Crystals of four elements and their calculated effective electron mass and minimum optical phonon frequency

The table below lists the effective electron mass and minimum optical phonon frequency of 10 crystals of four elements, all calculated with r2SCAN+rVV10 in VASP 6.6.1.

```
crystal,structure,electron mass (mₑ),min. optical phonon at Γ (cm⁻¹)
KMgBO3,P6_3/mmc,0.456,139
GaBAsP,R3m,0.305,105
PtSnSe2S2,P2/m,0.556,97
RbMgBO3,P6_3/mmc,0.415,94
InBSbP,R3m,0.312,66
ScSbTeSe2,R3m,0.606,48
BiSbTe2S,R3m,0.103,39
ZrHfSeS3,P3m1,0.578,25
MgAgBO3,P6_3/mmc,0.361,-201
Ba2TiPbO6,P4/mmm,0.296,-308
```

The minimum optical phonon frequency is highest for KMgBO3, at 139 cm⁻¹, and lowest for Ba2TiPbO6, at -308 cm⁻¹. Across these entries, the minimum optical phonon frequency does not follow the effective electron mass in any recognizable way. Averaged over the 4 entries that contain oxygen, the minimum optical phonon frequency is -69 cm⁻¹, compared with 63 cm⁻¹ for the rest. As is customary, imaginary phonon frequencies appear in the table as negative numbers, and each of them signals that the structure cannot be stable as it stands. These results say nothing about whether each of the crystals can be made, and several exist only on paper.